Gap between filled and empty levels, outward shift of the neighbours and maximum shift of a host atom for a set of point defects in crystals that contain oxygen

I ran PBEsol calculations in Quantum ESPRESSO for 7 point defects in crystals that contain oxygen, and the table below gives the gap between filled and empty levels, outward shift of the neighbours and maximum shift of a host atom that came out of them.

```
crystal      crystal structure                                                                 defect  gap between filled and empty levels (eV)  mean outward shift of neighbours (Å)  max. shift of a host atom (Å)
BaTiO3        cubic perovskite                                            O vacancy, cell of 34 atoms                                      0.00                                 0.235                          0.235
SiGeO4                    Pnc2                                           Si vacancy, cell of 23 atoms                                      0.00                                 0.114                          0.215
TaNb3Al4O16               Immm                      Nb-on-Al antisite (site 2 of 2), cell of 24 atoms                                      0.31                                 0.039                          0.171
MgZn3O4                   P3m1                              O vacancy (site 2 of 4), cell of 31 atoms                                      1.11                                -0.102                          0.156
HfTiO4                    P2_1                                    Ti-on-Hf antisite, cell of 24 atoms                                      2.53                                -0.061                          0.136
Mg2ZnCdO4               P4/mmm                                    Cd-on-Mg antisite, cell of 32 atoms                                      0.06                                 0.120                          0.128
ZnBe3O4                  I-42m  Zn vacancy, +0.5% biaxial strain in the (001) plane, cell of 31 atoms                                      0.30                                 0.118                          0.125
```

The gap between filled and empty levels and the outward shift of the neighbours broadly run against each other here, so that a larger gap between filled and empty levels usually comes with a smaller outward shift of the neighbours. The Cd-on-Mg antisite in Mg2ZnCdO4 and the Si vacancy in SiGeO4 go against the trend. With a gap between filled and empty levels of 0.06 eV, the Cd-on-Mg antisite in Mg2ZnCdO4 lies above the Si vacancy in SiGeO4 at 0.00 eV, while its outward shift of the neighbours is larger, at 0.120 Å against 0.114 Å.